## Point defects in crystals that contain gallium: calculated gap between filled and empty levels and maximum atomic spin moment

The following table gives calculated gap between filled and empty levels and maximum atomic spin moment for 11 point defects in crystals that contain gallium. The calculations used HSE06 and were carried out in the unnamed plane-wave code. The structures used here were first relaxed with r2SCAN. The tabulated values were then calculated on those fixed structures.

| crystal | crystal structure | defect | gap between filled and empty levels (eV) | max. spin moment of an atom (μB) |
|---|---|---|---|---|
| GaF3 | R-3c | Cd-doped, cell of 32 atoms | 0.00 | 0.203 |
| Al2GaN3 | P3m1 | Mg-doped, cell of 48 atoms | 0.00 | 0.204 |
| GaAgO2 | Pna2_1 | Zn-doped, cell of 32 atoms | 0.06 | 0.294 |
| GaAs | wurtzite | Te-doped, cell of 36 atoms | 0.25 | 0.245 |
| ScZn3GaO6 | R3m | Zn vacancy (site 3 of 3), cell of 32 atoms | 0.43 | 0.672 |
| CaGa2O4 | spinel | Ga vacancy, cell of 27 atoms | 0.59 | 0.525 |
| YGaO3 | Pnma | Cd-doped, cell of 40 atoms | 0.66 | 0.223 |
| ScGaO3 | Cm | Hg-doped, cell of 30 atoms | 0.97 | 0.235 |
| GaCuSe2 | I-42d | Ru-doped, cell of 40 atoms | 1.04 | 2.068 |
| Al2GaInN4 | P-42m | In vacancy, cell of 63 atoms | 1.12 | 0.515 |
| Al2Ga3InN6 | Cm | 25% Mn | 1.36 | 3.326 |

The table shows a positive tendency between maximum atomic spin moment and gap between filled and empty levels. A larger maximum atomic spin moment mostly comes with a larger gap between filled and empty levels. When Zn-doped GaAgO2 and Cd-doped YGaO3 are compared, the tendency is reversed: Zn-doped GaAgO2 has the larger maximum atomic spin moment, 0.294 μB against 0.223 μB, yet its gap between filled and empty levels is smaller, 0.06 eV against 0.66 eV. Of the crystals listed, Al2Ga3InN6 with 25% Mn has the largest maximum atomic spin moment (3.326 μB) and Cd-doped GaF3 has the smallest maximum atomic spin moment (0.203 μB).